The following 10 point defects in crystals that contain germanium are listed with their outward shift of the neighbours, gap between filled and empty levels and defect formation energy, as calculated with PBE in the program VASP.

```
crystal     crystal structure                                                       defect  mean outward shift of neighbours (Å)  gap between filled and empty levels (eV)  defect formation energy (eV)
GeO2                 P4_32_12                                 Ge vacancy, cell of 23 atoms                                  -0.3                                       1.1                           6.3
Si3Ge2O10                Imm2                   Si vacancy (site 1 of 2), cell of 29 atoms                                  -0.3                                       3.1                          11.9
Si11Ge                   Pmm2                   Si vacancy (site 3 of 7), cell of 23 atoms                                  -0.2                                       0.0                           3.5
Si3Ge3Sn                 Imm2                   Ge vacancy (site 3 of 6), cell of 27 atoms                                  -0.2                                       0.0                           2.7
Si2GeN4                 I-42d                          Si-on-Ge antisite, cell of 28 atoms                                  -0.1                                       3.1                          -2.3
Hf2NiPtGe2              P-4m2                          Ni-on-Pt antisite, cell of 24 atoms                                  -0.1                                       0.3                           0.8
Si2Ge3SnN8                 Pm             N-on-Ge antisite (site 2 of 3), cell of 28 atoms                                   0.0                                       0.0                           7.6
SiGeSnN4                   Pm            Ge-on-Si antisite (site 1 of 2), cell of 28 atoms                                   0.1                                       1.5                           2.3
Si11Ge2Sn3                R3m  Sn-on-Ge antisite (next to 1 Si and 3 Sn), cell of 48 atoms                                   0.1                                       0.0                           0.6
HfGe2SnO8                 I-4            Sn-on-Ge antisite (site 1 of 2), cell of 24 atoms                                   0.2                                       2.3                           0.6
```

In this table, the defect formation energy and the gap between filled and empty levels show no clear relation to each other. The 3 crystals that contain oxygen have a mean gap between filled and empty levels of 2.2 eV, compared with 0.7 eV for the others. Each defect is neutral, and its energy is given for exchange of atoms with the pure elements.